The table below lists maximum zone-centre phonon frequency without LO shift and density for 9 crystals that contain silver. All values were calculated with PBEsol in the unnamed code.

| crystal | max. phonon at Γ, no LO shift (cm⁻¹) | density (g/cm³) |
|---|---|---|
| Ag2O (antifluorite) | 108.75 | 8.51 |
| TlAgSe (Pnma) | 161.22 | 9.26 |
| InAg5 (P-62m) | 169.85 | 10.45 |
| TlAgS (Pnma) | 276.83 | 8.30 |
| AlAgSe2 (P6_3/mmc) | 388.13 | 5.34 |
| AgP2 (P2_1/c) | 468.16 | 5.15 |
| AlAgS2 (P6_3/mmc) | 490.33 | 4.29 |
| Ag2BiSbO4 (C2) | 619.54 | 7.21 |
| AlAgO2 (P6_3/mmc) | 782.15 | 6.32 |

InAg5 has the highest density in the table, at 10.45 g/cm³. AlAgS2 has the lowest, at 4.29 g/cm³. Crystals with a higher maximum zone-centre phonon frequency without LO shift mostly have a lower density. It is a tendency, not a strict rule. Compare InAg5 with Ag2O. InAg5 has the higher maximum zone-centre phonon frequency without LO shift of the two, 169.85 cm⁻¹ against 108.75 cm⁻¹. Its density is still higher, 10.45 g/cm³ against 8.51 g/cm³. For the 3 crystals that contain aluminium, I get a mean density of 5.32 g/cm³. The remaining ones give 8.15 g/cm³. The series AlAgO2 6.32 g/cm³, AlAgS2 4.29 g/cm³, AlAgSe2 5.34 g/cm³ changes only one element, down the periodic table. The density is not monotonic here.